For 9 point defects in crystals that contain oxygen, the change in volume per atom, distance to the site's neighbours and gap between filled and empty levels listed here were obtained from calculations with r2SCAN, carried out in the unnamed plane-wave code.

<table>
<tr><th>crystal</th><th>crystal structure</th><th>defect</th><th>change in volume (%)</th><th>mean distance to neighbours (Å)</th><th>gap between filled and empty levels (eV)</th></tr>
<tr><td>Zn5CdO6</td><td>P3m1</td><td>16.7% P</td><td>8.72</td><td>2.3190</td><td>0.000</td></tr>
<tr><td>Ga4InCu3O8</td><td>Pmm2</td><td>Pb-doped, cell of 32 atoms</td><td>5.50</td><td>2.2045</td><td>0.000</td></tr>
<tr><td>WO3</td><td>P6/mmm</td><td>16.7% Pt</td><td>-0.18</td><td>1.9154</td><td>0.000</td></tr>
<tr><td>MgAl2O4</td><td>Cmcm</td><td>Ga-doped, cell of 70 atoms</td><td>0.53</td><td>1.9791</td><td>5.904</td></tr>
<tr><td>Mg2Zn3CdO6</td><td>P3m1</td><td>16.7% Ga</td><td>4.65</td><td>2.0573</td><td>0.000</td></tr>
<tr><td>BiFeO3</td><td>R3c</td><td>Pd-doped, cell of 30 atoms</td><td>0.95</td><td>2.0918</td><td>0.000</td></tr>
<tr><td>Nb2Cu3O8</td><td>P-1</td><td>Mo-doped, cell of 26 atoms</td><td>-0.75</td><td>1.9633</td><td>0.000</td></tr>
<tr><td>BaO</td><td>NiAs type</td><td>2.78% Br</td><td>2.05</td><td>3.0608</td><td>0.000</td></tr>
<tr><td>CdO</td><td>P4_2/mnm</td><td>Ga-doped, cell of 32 atoms</td><td>-1.93</td><td>1.8766</td><td>0.000</td></tr>
</table>

Crystals with a larger distance to the site's neighbours tend, on the whole, to have a larger change in volume per atom as well. Compare BaO with 2.78% Br and Pb-doped Ga4InCu3O8: the distance to the site's neighbours is larger for BaO with 2.78% Br (3.0608 Å against 2.2045 Å), whereas the change in volume per atom of BaO with 2.78% Br is smaller (2.05 % against 5.50 %). This does not follow the tendency.